### Maximum zone-centre phonon frequency without LO shift, minimum optical phonon frequency and lattice parameter a of crystals of the CdI2 type

This table lists the maximum zone-centre phonon frequency without LO shift, minimum optical phonon frequency and lattice parameter a of 8 crystals of the CdI2 type, which I calculated with rev-vdW-DF2 in CP2K.

```
crystal  max. phonon at Γ, no LO shift (cm⁻¹)  min. optical phonon at Γ (cm⁻¹)  a (Å)
PdTe2                                  178.74                            78.73  4.104
NiTe2                                  210.63                            81.75  3.900
BaGe2                                  195.41                           101.12  4.322
PtTe2                                  164.47                           106.64  4.091
TiS2                                   365.11                           152.08  3.391
PtSe2                                  216.76                           161.71  3.789
Al2Ni                                  348.37                           165.68  2.805
VS2                                    430.27                           243.37  3.176
```

In this table BaGe2 reaches the largest lattice parameter a, 4.322 Å, while Al2Ni has the smallest lattice parameter a, 2.805 Å. Most crystals with a higher minimum optical phonon frequency come out with a smaller lattice parameter a. Against this tendency, the lattice parameter a of BaGe2 (4.322 Å) is larger than that of PdTe2 (4.104 Å), although BaGe2 has a higher minimum optical phonon frequency (101.12 cm⁻¹ against 78.73 cm⁻¹). The mean lattice parameter a comes to 4.032 Å over the 3 crystals that contain tellurium, and to 3.497 Å over all others.